## Table of ionisation energy, electron affinity and band gap for films with (100) faces

I ran r2SCAN calculations in VASP 6.6.1 for 7 films with (100) faces, and the table collects their ionisation energy, electron affinity and band gap.

| crystal | crystal structure | film | ionisation energy (eV) | electron affinity (eV) | band gap (eV) |
|---|---|---|---|---|---|
| Si5C(100) | I-4m2 | 5.4 Å, H-capped | 4.3 | 3.7 | 0.521 |
| Si3Sn(100) | Pmn2_1 | 4.0 Å, H-capped | 5.2 | 3.0 | 2.235 |
| GaAlN2(100) | P-4m2 | 7.9 Å | 5.7 | 3.5 | 2.242 |
| AlGa2N3(100) | Imm2 | 7.9 Å | 5.8 | 3.6 | 2.186 |
| InHO2(100) | Pmn2_1 | 6.7 Å | 6.9 | 4.7 | 2.208 |
| BaClF(100) | P4/nmm | 4.3 Å | 7.5 | 1.2 | 6.316 |
| PbO2(100) | rutile | 12.5 Å | 7.9 | 7.5 | 0.376 |

Crystals with a larger band gap mostly have a smaller electron affinity, though not in every case. One case against the trend: for GaAlN2(100) the band gap is 2.242 eV and the electron affinity is 3.5 eV, for Si3Sn(100) the band gap is 2.235 eV and the electron affinity is 3.0 eV. The larger band gap here comes with the larger electron affinity. The largest band gap in the table belongs to BaClF(100) (6.316 eV), the smallest to PbO2(100) (0.376 eV).